**Exercise: maximum gap near the Fermi level, distance to the site's neighbours and change in volume per atom for a set of point defects in crystals that contain scandium**

The maximum gap near the Fermi level, distance to the site's neighbours and change in volume per atom of 12 point defects in crystals that contain scandium appear in the table that follows. They come from calculations with PBEsol, carried out in Quantum ESPRESSO.

| crystal | crystal structure | defect | max. gap near the Fermi level (eV) | mean distance to neighbours (Å) | change in volume (%) |
|---|---|---|---|---|---|
| ScAl3N4 | Pm | 12.5% Si | 0.417 | 2.30 | 11.306 |
| Sc2GaN3 | P-3m1 | Cd-doped, cell of 24 atoms | 0.703 | 2.29 | 2.921 |
| Sc5AlN6 | P2/m | Cd-doped, cell of 24 atoms | 0.534 | 2.36 | 1.437 |
| Sc2SiGeO7 | Cm | 7.14% N | 2.744 | 1.72 | 1.258 |
| ScGa2InO6 | R3 | 25% Zn | 2.676 | 2.10 | 1.127 |
| ScAl2Ga3N6 | Cm | 5.56% C | 1.788 | 2.02 | 0.661 |
| Y2ScGaN4 | R-3m | 25% Ca | 0.705 | 2.45 | 0.179 |
| Sc3AlIn2N6 | Cm | 8.33% O | 1.314 | 2.30 | −0.094 |
| Sc3InN4 | R-3m | O-doped, cell of 32 atoms | 0.613 | 2.31 | −0.144 |
| Sc3GaN4 | Pmmm | 6.25% O | 0.600 | 2.25 | −0.344 |
| Sc2AlIn2N5 | R3m | Co-doped, cell of 40 atoms | 0.973 | 2.12 | −0.722 |
| ScAl2InO6 | R3 | 25% Si | 2.580 | 1.82 | −1.547 |

As a general tendency, where the maximum gap near the Fermi level is larger, the distance to the site's neighbours is smaller. Compare Y2ScGaN4 with 25% Ca with ScAl3N4 with 12.5% Si: Y2ScGaN4 with 25% Ca has the larger maximum gap near the Fermi level, 0.705 eV as against 0.417 eV, and yet its distance to the site's neighbours (2.45 Å) is larger than that of ScAl3N4 with 12.5% Si (2.30 Å). Looking down the maximum gap near the Fermi level column, the values run from 0.417 eV for ScAl3N4 with 12.5% Si up to 2.744 eV for Sc2SiGeO7 with 7.14% N.